The following table presents calculated values of the work function and mean nearest-neighbour distance for 16 films that contain niobium. The calculations were performed in VASP 6.6.1 with PBEsol.

| crystal | crystal structure | film | work function (eV) | mean nearest-neighbour distance (Å) |
|---|---|---|---|---|
| NbS2(001) | I4_1/amd | 4.8 Å | 4.9 | 2.36 |
| NbB2(11-20) | P6/mmm | 10.8 Å | 4.9 | 1.98 |
| TaNbN2(100) | Imm2 | 7.2 Å | 4.8 | 2.10 |
| NbW3Mo2(001) | – | 13 Å, Nb at the surface | 4.7 | 2.69 |
| Nb3Hg2(001) | – | 8 Å, Hg at the surface | 4.6 | 2.86 |
| TaNb3(110) | Fm-3m | 4.6 Å | 4.5 | 2.68 |
| NbMo2(10-10) | P-3m1 | 7.7 Å | 4.1 | 2.56 |
| NbC(110) | – | 13 Å, Nb at the surface | 3.9 | 2.17 |
| Hf4NbC5(110) | I4/mmm | 9.1 Å | 3.9 | 2.22 |
| NbVN2(100) | Imm2 | 4.3 Å | 3.9 | 2.01 |
| Ta6Nb(111) | – | 13 Å, Nb at the surface | 3.7 | 2.73 |
| Nb3V(100) | Pmma | 8.0 Å | 3.7 | 2.61 |
| NbB(001) | – | 8 Å, Nb at the surface | 3.5 | 2.06 |
| TaNbC2(110) | P4/mmm | 4.5 Å | 3.4 | 2.13 |
| ScNbC2(11-20) | R-3m | 6.4 Å | 3.4 | 2.08 |
| HfNb2CN2(010) | Imm2 | 8.8 Å | 2.9 | 2.15 |

A mean work function of 3.5 eV is found for the 5 crystals that contain carbon, compared with 4.3 eV for the rest of the table. For the crystals considered here, the work function and the mean nearest-neighbour distance vary largely independently of each other.